## Gap between filled and empty levels and maximum atomic spin moment for a set of point defects in crystals that contain oxygen

The table below lists the gap between filled and empty levels and maximum atomic spin moment of 10 point defects in crystals that contain oxygen, all calculated with r2SCAN+D4 in the unnamed code. Before these calculations, the structures were relaxed using a different method, r2SCAN.

```
crystal    crystal structure                                      defect  gap between filled and empty levels (eV)  max. spin moment of an atom (μB)
Li2PNO2               Cmc2_1                                     12.5% C                                      1.85                              0.37
LiNO3                   R-3c            N interstitial, cell of 31 atoms                                      1.17                              0.19
CsIO3                    R3m                   P-doped, cell of 45 atoms                                      0.93                              0.41
Al2GaInO6                 R3                In vacancy, cell of 39 atoms                                      0.39                              0.61
BaCu3O4                 Cmmm                  Ag-doped, cell of 32 atoms                                      0.18                              0.58
CaO2                    C2/c                  Na-doped, cell of 54 atoms                                      0.04                              0.10
Mg2Zn5O7                 R3m  Zn vacancy (site 3 of 5), cell of 41 atoms                                      0.00                              0.36
Zn2CdO3               Cmc2_1                Cd vacancy, cell of 23 atoms                                      0.00                              0.48
MgZnO2                  C2/m  Zn vacancy (site 1 of 2), cell of 23 atoms                                      0.00                              0.23
Mg2ZnO3                P-3m1                  Cu-doped, cell of 48 atoms                                      0.00                              0.62
```

In this table there is no clear relationship between the gap between filled and empty levels and the maximum atomic spin moment.